Here I collect 9 crystals that contain niobium and give their minimum optical phonon frequency, maximum zone-centre phonon frequency without LO shift and formation energy, each calculated with PET-MAD-S 1.6 using UPET.

```json
[
  {"crystal": "ScNbH2", "structure": "Pmmm", "min. optical phonon at Γ (cm⁻¹)": 190.31, "max. phonon at Γ, no LO shift (cm⁻¹)": 1485.0, "formation energy (eV/atom)": -0.356},
  {"crystal": "Ta2NbN3", "structure": "Imm2", "min. optical phonon at Γ (cm⁻¹)": 123.17, "max. phonon at Γ, no LO shift (cm⁻¹)": 715.8, "formation energy (eV/atom)": -1.361},
  {"crystal": "TiNb2AlC2", "structure": "P6_3/mmc", "min. optical phonon at Γ (cm⁻¹)": 76.75, "max. phonon at Γ, no LO shift (cm⁻¹)": 668.5, "formation energy (eV/atom)": -0.796},
  {"crystal": "YNbC2", "structure": "R-3m", "min. optical phonon at Γ (cm⁻¹)": 80.04, "max. phonon at Γ, no LO shift (cm⁻¹)": 630.3, "formation energy (eV/atom)": -0.567},
  {"crystal": "HfTa2NbSi4", "structure": "Pmm2", "min. optical phonon at Γ (cm⁻¹)": -101.71, "max. phonon at Γ, no LO shift (cm⁻¹)": 403.7, "formation energy (eV/atom)": -0.325},
  {"crystal": "Nb2S5", "structure": "Cmmm", "min. optical phonon at Γ (cm⁻¹)": -236.98, "max. phonon at Γ, no LO shift (cm⁻¹)": 385.8, "formation energy (eV/atom)": -0.758},
  {"crystal": "Zr2NbVSi4", "structure": "Pmmm", "min. optical phonon at Γ (cm⁻¹)": -139.28, "max. phonon at Γ, no LO shift (cm⁻¹)": 373.3, "formation energy (eV/atom)": -0.352},
  {"crystal": "TiNbAl4", "structure": "P2", "min. optical phonon at Γ (cm⁻¹)": -100.16, "max. phonon at Γ, no LO shift (cm⁻¹)": 354.0, "formation energy (eV/atom)": -0.203},
  {"crystal": "NbW3", "structure": "Cmmm", "min. optical phonon at Γ (cm⁻¹)": 87.03, "max. phonon at Γ, no LO shift (cm⁻¹)": 201.1, "formation energy (eV/atom)": -0.027}
]
```

Of all the crystals here, NbW3 has the highest formation energy (-0.027 eV/atom), while Ta2NbN3 has the lowest (-1.361 eV/atom). A higher formation energy usually goes with a lower maximum zone-centre phonon frequency without LO shift here. ScNbH2 and TiNb2AlC2 go against this: with -0.356 eV/atom against -0.796 eV/atom, ScNbH2 has the higher formation energy, while its maximum zone-centre phonon frequency without LO shift (1485.0 cm⁻¹) is higher than that of TiNb2AlC2 (668.5 cm⁻¹). I follow the usual convention here and write imaginary phonon frequencies as negative numbers. Any negative value in the table therefore marks a structure that is not stable in this form.